We calculated the elastic constant C13, elastic constant C33 and band gap of 17 crystals that contain zinc with PBEsol in the unnamed plane-wave code. The table collects the results.

```
crystal             C13 (GPa)  C33 (GPa)  band gap (eV)
ZnF2 (rutile)              94        198          3.454
Mg2Zn2SeS3 (P3m1)          41        109          1.790
La2MnZnO6 (R-3)           117        284          1.770
Mg2Zn2CdS5 (R3m)           44        114          1.708
Zn8Se3S5 (P3m1)            43        135          1.423
MgZn3Se4 (P3m1)            37        109          1.411
Zn5CdSe2S4 (P3m1)          44        131          1.338
Zn3CdSiSnO8 (R3m)         134        218          1.067
Mg2ZnCdO4 (P3m1)           92        183          0.947
Zn2SeO (P-4m2)             79         98          0.378
Zn3Hg3Se2S4 (P3m1)         44        118          0.218
K2ZnHgAs2 (P-6m2)           9         33          0.000
ZnPdRuPb (P4mm)           120        208          0.000
ZnHgSe2 (P6_3mc)           40        101          0.000
Y3Zn2Cu (P4/mmm)           52        102          0.000
K2ZnCdAs2 (P-6m2)           9         32          0.000
Zn2Cd2TeS3 (R3m)           40        114          0.000
```

The crystals with a higher elastic constant C33 mostly also have a higher elastic constant C13. Compared with Zn2SeO, Zn2Cd2TeS3 has the higher elastic constant C33 (114 GPa against 98 GPa), yet its elastic constant C13 is lower, at 40 GPa against 79 GPa. Among these crystals, La2MnZnO6 has the highest elastic constant C33, at 284 GPa, and K2ZnCdAs2 the lowest elastic constant C33, at 32 GPa. Crystals that contain oxygen (4 in the table) average 196 GPa in elastic constant C33, the others 116 GPa.